The following table covers 7 crystals that contain copper and gives their maximum atomic spin moments as calculated with LDA in FLEUR MaX-R8.1. The crystal structures come from an earlier relaxation with PBE. The formula alone sets the mean atomic mass, so this column is not a calculated result.

| crystal | structure | mean atomic mass (u) | max. spin moment of an atom (μB) |
|---|---|---|---|
| CuRh | Pmma | 83.23 | 0.109 |
| CuRh | WC type | 83.23 | 0.000 |
| CoCu | C2/m | 61.24 | 1.519 |
| CrGaFeCu | P4mm | 60.28 | 2.685 |
| PrCu3C2 | P6/mmm | 59.26 | 2.062 |
| TiCu | NiAs type | 55.71 | 0.330 |
| MnCu2SnS4 | I-42m | 53.62 | 3.808 |

At 3.808 μB, the maximum atomic spin moment of MnCu2SnS4 is the largest in the set. CuRh (WC type) has the smallest, 0.000 μB. Crystals with a larger maximum atomic spin moment mostly have a lower mean atomic mass. One exception is CrGaFeCu compared with TiCu. Its maximum atomic spin moment is larger (2.685 μB against 0.330 μB), while its mean atomic mass is higher (60.28 u against 55.71 u).